## Crystals of space group I4/mmm compared by formation energy and mean nearest-neighbour distance

Here we collect calculated formation energy and mean nearest-neighbour distance for 9 crystals of space group I4/mmm. The calculations used r2SCAN and were run in the unnamed plane-wave code. Keep in mind that the mean atomic mass is taken from the formula and is not an outcome of the calculations.

```
crystal     mean atomic mass (u)  formation energy (eV/atom)  mean nearest-neighbour distance (Å)
InAuSn                     143.5                     -0.0324                                2.845
Ti2Ta3                     127.7                      0.1118                                2.825
CdPb2Cl6                    82.2                     -1.2150                                2.734
Cu5BrCl4                    53.9                     -0.3810                                2.474
AlNi2                       48.1                     -0.4288                                2.431
CoNi3Si8                    38.3                     -0.4062                                2.306
Ca2In2O5                    43.3                     -1.9287                                2.205
ZrTa2Nb2N5                  70.9                     -1.2367                                2.202
Li2Nb2PbO7                  43.2                     -2.5258                                2.036
```

Crystals with a higher formation energy mostly have a larger mean nearest-neighbour distance as well, though this is a tendency and not a strict rule. CoNi3Si8 and CdPb2Cl6 go against this trend. CoNi3Si8 has the higher formation energy of the two (-0.4062 eV/atom against -1.2150 eV/atom), yet its mean nearest-neighbour distance (2.306 Å) is smaller than that of CdPb2Cl6 (2.734 Å). Looking at the formation energy column, the largest value is 0.1118 eV/atom for Ti2Ta3 and the smallest is -2.5258 eV/atom for Li2Nb2PbO7.